The table lists the electron affinity, ionisation energy and band gap of 8 films with (001) faces, which I calculated with PBEsol in VASP 6.6.1.

```
crystal          crystal structure                     film  electron affinity (eV)  ionisation energy (eV)  band gap (eV)
ScAlSi2O7(001)                   –   9 Å, Sc at the surface                     1.0                     3.3            2.4
Si3Sn(001)                    Cmcm          4.0 Å, H-capped                     3.0                     5.0            2.0
Si(001)                       Cmcm          6.3 Å, H-capped                     3.9                     4.5            0.6
Ge(001)                    diamond          7.1 Å, H-capped                     3.5                     4.9            1.4
HfTiO4(001)                   P2_1                   15.1 Å                     1.9                     4.4            2.6
SnPb2S3(001)                  Immm                   12.4 Å                     3.4                     4.0            0.6
Cs2CuAgCl4(001)                  –  11 Å, Cu at the surface                     2.6                     4.2            1.6
CrO2(001)                 P4_2/mnm                    5.8 Å                     5.6                     6.2            0.6
```

The electron affinity and the band gap tend to run against each other: a larger electron affinity mostly comes with a smaller band gap. Compared with Cs2CuAgCl4(001), Si3Sn(001) has a larger electron affinity (3.0 eV against 2.6 eV) and still a band gap that is larger (2.0 eV against 1.6 eV).